Calculated minimum direct gaps for a set of crystals that contain thallium

The table below lists the minimum direct gaps of 7 crystals that contain thallium, calculated with HSE06@PBE in GPAW. All calculations start from structures previously relaxed with LDA. The mean atomic mass column needs no calculation, since it is fixed by the formula of each crystal.

| crystal | structure | mean atomic mass (u) | minimum direct gap (eV) |
|---|---|---|---|
| GaTlF4 | I-4m2 | 58.3 | 5.1 |
| KTlTeCl6 | P4_2/mmc | 64.9 | 3.3 |
| CsTlF3 | Fm-3m | 78.9 | 3.3 |
| Tl2TeCl6 | Fm-3m | 83.2 | 3.3 |
| GaTlSe2 | I4/mcm | 108.0 | 0.6 |
| Tl4BrCl3 | Pmmm | 125.5 | 2.1 |
| Tl2ICl | R-3m | 142.8 | 2.2 |

In this set, a larger minimum direct gap generally comes with a lower mean atomic mass, although the relation is not strict. Tl2ICl goes against the trend when set beside GaTlSe2. Its minimum direct gap is larger, 2.2 eV against 0.6 eV, while its mean atomic mass is higher, 142.8 u against 108.0 u. Of all the crystals in the table, GaTlF4 has the largest minimum direct gap (5.1 eV) and GaTlSe2 has the smallest minimum direct gap (0.6 eV).